## A comparison of band gaps across crystals of space group R-3c that contain oxygen

The table below lists the band gaps of 14 crystals of space group R-3c that contain oxygen, as calculated with LDA in Quantum ESPRESSO. These calculations start from structures that had already been relaxed with PBEsol. It should be kept in mind that the mean atomic mass is determined by the formula, not by the calculations.

```
crystal  mean atomic mass (u)  band gap (eV)
NaNO3                      17          2.944
ScBO3                      21          4.178
NiCO3                      24          1.092
CoCO3                      24          0.000
ZnCO3                      25          3.584
Sc2O3                      28          4.146
Ti2O3                      29          0.000
Fe2O3                      32          0.000
CdCO3                      34          2.682
Ga2O3                      37          2.690
LaAlO3                     43          3.967
LaGaO3                     51          3.647
In2O3                      56          1.075
TaAgO3                     67          1.707
```

A similar band gap does not guarantee a similar mean atomic mass: NiCO3 and In2O3, at 1.092 eV and 1.075 eV, have a mean atomic mass of 24 u and 56 u respectively. Comparing the band gap with the mean atomic mass across the table reveals no consistent pattern.